Crystals of space group I4_1/amd: density, band gap and volume per atom

The following 6 crystals of space group I4_1/amd were calculated with AM05 in Quantum ESPRESSO, and the table gives their density, band gap and volume per atom. Unlike the other columns, the mean atomic mass is obtained from the formula and not computed.

\begin{tabular}{lrrrr}
\hline
crystal & mean atomic mass (u) & density (g/cm³) & band gap (eV) & volume per atom (Å³) \\
\hline
TiO2 & 26.6 & 3.880 & 2.127 & 11.4 \\
GeO2 & 34.9 & 5.474 & 2.283 & 10.6 \\
ZrO2 & 41.1 & 4.779 & 3.893 & 14.3 \\
SnO2 & 50.2 & 6.026 & 1.475 & 13.8 \\
BiVO4 & 54.0 & 6.236 & 2.620 & 14.4 \\
HfO2 & 70.2 & 8.335 & 4.485 & 14.0 \\
\hline
\end{tabular}

The mean atomic mass and the density broadly rise together: a higher mean atomic mass usually comes with a higher density. The tendency does not hold for ZrO2 compared with GeO2. With a higher mean atomic mass (41.1 u, against 34.9 u for GeO2), ZrO2 has a lower density, 4.779 g/cm³ against 5.474 g/cm³. Despite its heavier atoms, ZrO2 has the lower density. Its atoms take up more room (14.3 Å³ against 10.6 Å³ for GeO2), and density is mean atomic mass divided by volume per atom.

With AM05, calculated band gaps are typically smaller than measured ones.